## Table of mean nearest-neighbour distance and formation energy for crystals that contain phosphorus

I ran PBEsol calculations in GPAW for 14 crystals that contain phosphorus. The table gives their mean nearest-neighbour distance and formation energy.

| crystal | structure | mean nearest-neighbour distance (Å) | formation energy (eV/atom) |
|---|---|---|---|
| Ta3As2P | Imm2 | 2.5463 | −0.7409 |
| Be6BiAsP2 | Fmm2 | 2.2523 | 0.0056 |
| AlTlPt4P3I3 | P3m1 | 2.5173 | −0.2812 |
| Ca3BiPO8 | R3m | 1.8730 | −2.2434 |
| Al2B4P5N | C222 | 1.9132 | −0.1592 |
| Ga2InAsP2 | Imm2 | 2.4302 | −0.2893 |
| TaPb2PO6 | Amm2 | 1.9253 | −1.7768 |
| HfP | P6_3/mmc | 2.5726 | −1.3716 |
| Ca3SbP | Pmm2 | 2.9021 | −0.8880 |
| InAu4P | F-43m | 2.8873 | 0.2344 |
| Au2P3 | C2/m | 2.2619 | −0.1202 |
| Ta2NbAs2P | Pm | 2.4765 | −0.2880 |
| TaNbP2O8 | Pm | 1.8026 | −2.0227 |
| Mg5ZnBiAsP2 | Amm2 | 2.5131 | −0.3144 |

The mean nearest-neighbour distance of Ca3SbP is the largest here, 2.9021 Å. The mean nearest-neighbour distance of TaNbP2O8 is the smallest, 1.8026 Å. I see no clear relation between formation energy and mean nearest-neighbour distance in this table.